## Computed lattice parameter b, formation energy and Young's modulus for crystals of space group P1 that contain nitrogen

The table gives the lattice parameter b, formation energy and Young's modulus calculated for 19 crystals of space group P1 that contain nitrogen. The calculations were performed with UPET 0.3.1 at the PET-OMat-S level.

```
crystal        b (Å)  formation energy (eV/atom)  Young's modulus (GPa)
In5AsP3N        7.10                      -0.111                   80.8
ZnCd5W2N8       6.04                      -0.058                  105.6
Zn5CdW2N8       5.79                      -0.242                  145.6
Y2Ga9InN12      6.73                      -0.562                  176.2
Mg3ZnGe2Sn2N8   5.73                      -0.407                  186.9
Mg4SiGeSn2N8    5.67                      -0.634                  188.7
Mg4ZrSi2SnN8    5.71                      -1.023                  192.3
ZrHf2Si3N8      5.80                      -1.193                  196.5
Mg3Si2Ge2SnN8   5.53                      -0.665                  197.5
YGa9In2N12      6.68                      -0.449                  199.2
HfZn4Si2GeN8    5.50                      -0.692                  218.0
Mg4SiGe3N8      5.49                      -0.778                  225.3
Zn4Si2GeSnN8    5.50                      -0.468                  234.9
YSc2GaN4        6.46                      -1.366                  240.0
Mg3ZnSi2Ge2N8   5.42                      -0.831                  244.0
MgZnSiGeN4      5.41                      -0.735                  248.8
Mg4Si3GeN8      5.37                      -1.078                  251.9
MgZn3Si4N8      5.29                      -0.940                  284.1
Ta3Nb3P2N4      5.86                      -0.773                  321.6
```

On the whole, crystals with a higher Young's modulus are found to have a lower formation energy. A deviation is observed for MgZnSiGeN4 compared with ZrHf2Si3N8. Its Young's modulus is higher (248.8 GPa against 196.5 GPa), but its formation energy (-0.735 eV/atom) is higher than that of ZrHf2Si3N8 (-1.193 eV/atom).

The formation energy ranges from -1.366 eV/atom for YSc2GaN4 to -0.058 eV/atom for ZnCd5W2N8. Although ZrHf2Si3N8 and YGa9In2N12 have nearly equal values of the Young's modulus, 196.5 GPa and 199.2 GPa, the formation energy is -1.193 eV/atom for ZrHf2Si3N8 and -0.449 eV/atom for YGa9In2N12. A mean formation energy of -0.374 eV/atom is obtained for the 3 crystals that contain indium, and one of -0.743 eV/atom for the remaining crystals.